Here are the calculated Young's modulus, elastic constant C44 and elastic constant C11 for 19 crystals of two elements, obtained with r2SCAN+rVV10 in the unnamed plane-wave code.

```
crystal,structure,Young's modulus (GPa),C44 (GPa),C11 (GPa)
CS2,Pa-3,9.2,4.38,11
PbBr2,P3m1,18.6,7.30,30
InTe,P6_3/mmc,33.2,8.43,56
InSe,P6_3/mmc,38.4,8.97,70
MoTe2,P6_3/mmc,71.1,18.22,129
SnTe,rock salt,77.8,18.32,136
MoSe2,P6_3/mmc,84.6,15.58,185
SiGe,zinc blende,153.6,77.14,150
FeCo3,Cu3Au type,192.9,141.36,241
AlRh,CsCl type,280.2,125.51,337
AlIr,CsCl type,295.9,147.03,359
Al2O3,R-3c,412.3,152.88,505
ZrC,rock salt,418.6,165.29,485
FeIr3,Cu3Au type,422.7,221.97,462
HfN,rock salt,429.6,129.33,635
TiC,rock salt,473.1,191.42,539
VB2,P6_3/mmc,568.8,252.78,586
WB2,P6_3/mmc,577.9,244.48,622
TaIr3,Cu3Au type,580.6,284.04,598
```

There is a tendency for the elastic constant C11 to be higher in crystals whose Young's modulus is higher. An exception is FeIr3: its Young's modulus is higher than that of Al2O3 (422.7 GPa against 412.3 GPa), yet its elastic constant C11 is lower (462 GPa against 505 GPa). Of the crystals in the table, HfN has the highest elastic constant C11, 635 GPa, and CS2 the lowest elastic constant C11, 11 GPa.